Below are the maximum atomic spin moments of 17 crystals of space group P-3m1. They were calculated with FLEUR MaX-R8.1, using PBEsol. Before these calculations, the structures had been relaxed with PBE. The column for mean atomic mass was derived from the chemical formula, not calculated.

| crystal | max. spin moment of an atom (μB) | mean atomic mass (u) |
|---|---|---|
| MnCo2RuPb2 | 3.490 | 114.7 |
| Hf4Cr2BN | 2.399 | 105.3 |
| Hg3Ru9BC2 | 0.229 | 103.1 |
| Mn2CdTe3 | 4.236 | 100.8 |
| NbMnSb2 | 3.293 | 97.8 |
| Ni2Ag3 | 0.150 | 88.2 |
| MgMn2Te3 | 4.316 | 86.2 |
| CoPd | 1.933 | 82.7 |
| Hf2CrN3 | 1.913 | 75.2 |
| Gd2O3 | 6.905 | 72.5 |
| TiCrSe2 | 3.280 | 64.5 |
| MnCrP2 | 1.498 | 42.2 |
| TiAl2PbO6 | 0.199 | 40.5 |
| Ni2CuO3 | 1.257 | 38.2 |
| Rb2LiFeF6 | 4.048 | 34.8 |
| NaLiNi4O6 | 1.158 | 30.1 |
| NaLiFe4O6 | 3.805 | 29.1 |

The calculated maximum atomic spin moment was largest for Gd2O3 (6.905 μB) and smallest for Ni2Ag3 (0.150 μB). In these results, mean atomic mass and maximum atomic spin moment did not appear to be related in any clear way. Of the entries, 3 contain nickel. Their mean maximum atomic spin moment was 0.855 μB, compared with 2.967 μB for the others.